# A computational survey of formation energy and band gap in crystals that contain lithium

The following table summarizes calculated formation energy and band gap for 12 crystals that contain lithium. The calculations employed LDA as implemented in ABINIT. The mean atomic mass is not a computed quantity but follows directly from the chemical formula.

| crystal | structure | formation energy (eV/atom) | band gap (eV) | mean atomic mass (u) |
|---|---|---|---|---|
| LiCl | I4/mmm | −1.97 | 5.6 | 21.2 |
| LiBO2 | P3m1 | −2.37 | 4.3 | 12.4 |
| Li2TaSbO6 | R3 | −2.52 | 3.2 | 41.3 |
| LiBr | CsCl type | −1.55 | 3.1 | 43.4 |
| Li2TaVO6 | R3 | −2.84 | 2.4 | 34.2 |
| LiBeP | P4/nmm | −0.62 | 1.0 | 15.6 |
| LiBeSb | P4/nmm | −0.24 | 0.7 | 45.9 |
| LiAgO | P6_3/mmc | −0.90 | 0.0 | 43.6 |
| LiBr2F | P4/mmm | −1.38 | 0.0 | 46.4 |
| LiAlSi | half-Heusler | −0.25 | 0.0 | 20.7 |
| LiAgO | half-Heusler | −0.79 | 0.0 | 43.6 |
| Li2AuGe | F-43m | −0.55 | 0.0 | 70.9 |

The formation energy generally runs counter to the band gap, being lower in crystals whose band gap is larger. A counterexample is given by LiCl and Li2TaVO6. With a band gap of 5.6 eV, LiCl exceeds Li2TaVO6 (2.4 eV) in this respect, but its formation energy, −1.97 eV/atom, is higher than the −2.84 eV/atom found for Li2TaVO6. Among the crystals considered, LiBeSb has the highest formation energy (−0.24 eV/atom), while Li2TaVO6 has the lowest (−2.84 eV/atom). Separating the 5 crystals that contain oxygen from the rest gives mean formation energy values of −1.88 eV/atom and −0.94 eV/atom, respectively.